### Band gap, density and lattice parameter a of crystals of space group I-4m2 that contain selenium

This table holds band gap, density and lattice parameter a for 8 crystals of space group I-4m2 that contain selenium, all calculated in SIESTA at the PBEsol level.

```
crystal,band gap (eV),density (g/cm³),a (Å)
Mg7Se2S5,2.8,2.406,4.0903
RbMg2AsSe,0.6,2.979,4.6623
CdPb4Se5,0.7,5.959,4.6468
ZnPb4Se5,0.4,6.017,4.5055
GeBiSbSe4,0.0,6.319,5.7859
In4Te2SeS,0.0,6.367,6.0089
SnPb4Se5,0.0,7.141,5.4668
CdHg4Se5,0.0,7.362,4.3785
```

The table shows band gap falling as density rises. Crystals with a higher density mostly have a smaller band gap. CdPb4Se5 and RbMg2AsSe break the pattern. Density: 5.959 g/cm³ for CdPb4Se5, 2.979 g/cm³ for RbMg2AsSe. Band gap: 0.7 eV for CdPb4Se5, 0.6 eV for RbMg2AsSe, so the band gap of CdPb4Se5 is larger.